## Band gaps across crystals of space group Cc

Take 7 crystals of space group Cc. Their band gaps were worked out with LDA in SIESTA, and that is what the table shows. All crystal structures had been relaxed with PBE before these calculations were run. Unlike the other columns, the mean atomic mass follows from the formula alone.

```
crystal,band gap (eV),mean atomic mass (u)
NbGaBi,0.0,124
NbAlBi,0.0,110
NbInBi,0.0,139
GaCuAsCl,0.3,61
SnCO4,1.5,32
Na2In2GeS6,2.1,49
HfCO4,4.1,42
```

Of the crystals here, 3 contain niobium. Their mean band gap is 0.0 eV, against 2.0 eV for the others. On the whole, the higher the mean atomic mass, the smaller the band gap, as a rule rather than without fail. Compare Na2In2GeS6 with SnCO4. The mean atomic mass is higher for Na2In2GeS6 (49 u against 32 u), but the band gap of Na2In2GeS6 is larger (2.1 eV against 1.5 eV).